The table below lists the defect formation energy, outward shift of the neighbours and maximum shift of a host atom of 15 point defects in crystals that contain aluminium. All values were calculated with PET-OMat-S in UPET.

| crystal | crystal structure | defect | defect formation energy (eV) | mean outward shift of neighbours (Å) | max. shift of a host atom (Å) |
|---|---|---|---|---|---|
| Ga3AlN4 | P3m1 | Al vacancy, cell of 31 atoms | 8.614 | 0.22 | 0.237 |
| AlGaPN | Pmm2 | Al vacancy, cell of 31 atoms | 3.875 | 0.36 | 0.635 |
| Al4InSb5 | R3m | Al vacancy (site 3 of 4), cell of 29 atoms | 2.428 | -0.17 | 0.332 |
| Al2GaInO6 | R3 | Al vacancy (site 1 of 2), cell of 39 atoms | 11.344 | 0.21 | 0.412 |
| Al2Cu | antifluorite | Al-on-Cu antisite, cell of 24 atoms | 0.528 | 0.11 | 0.113 |
| Al3Cu | P-3m1 | Al vacancy (next to 12 Al), cell of 35 atoms | 0.410 | -0.03 | 0.033 |
| HfAl2 | P6_3/mmc | Hf vacancy, cell of 35 atoms | 2.732 | 0.01 | 0.041 |
| Zr4Al2CN | P-3m1 | N vacancy, cell of 31 atoms | 4.154 | 0.05 | 0.055 |
| TiNbAl2Ru4 | R-3m | Nb-on-Al antisite, cell of 32 atoms | 0.563 | -0.01 | 0.066 |
| Sc5Al3N8 | C2/m | Sc vacancy (site 2 of 3), cell of 31 atoms | 8.294 | 0.12 | 0.148 |
| AlGa3In2N6 | Cm | Ga vacancy (site 3 of 3), cell of 23 atoms | 6.947 | 0.19 | 0.260 |
| Al2Se3 | Cc | Se vacancy (site 3 of 3), cell of 29 atoms | 2.303 | 0.07 | 1.222 |
| Al2Ga3P5 | R3m | P vacancy (site 2 of 5), cell of 29 atoms | 3.851 | -0.12 | 0.133 |
| ScAlN2 | P-6m2 | Al vacancy, cell of 47 atoms | 5.891 | 0.34 | 0.444 |
| AlGaIn2Sb4 | P3m1 | In vacancy (site 2 of 2), cell of 31 atoms | 1.966 | -0.38 | 0.410 |

Where the defect formation energy is higher, the outward shift of the neighbours is mostly larger too. The tendency does not hold for the P vacancy in Al2Ga3P5 and the Al-on-Cu antisite in Al2Cu: the P vacancy in Al2Ga3P5 has the higher defect formation energy, 3.851 eV against 0.528 eV, but a smaller outward shift of the neighbours, -0.12 Å against 0.11 Å. The Sc vacancy in Sc5Al3N8 and the Al vacancy in AlGaPN likewise do not follow the tendency. With 8.294 eV, the Sc vacancy in Sc5Al3N8 has a higher defect formation energy than the Al vacancy in AlGaPN, which reaches 3.875 eV. The outward shift of the neighbours of the Sc vacancy in Sc5Al3N8 is nonetheless smaller, at 0.12 Å against 0.36 Å. The defect formation energy ranges from 0.410 eV for the Al vacancy in Al3Cu to 11.344 eV for the Al vacancy in Al2GaInO6.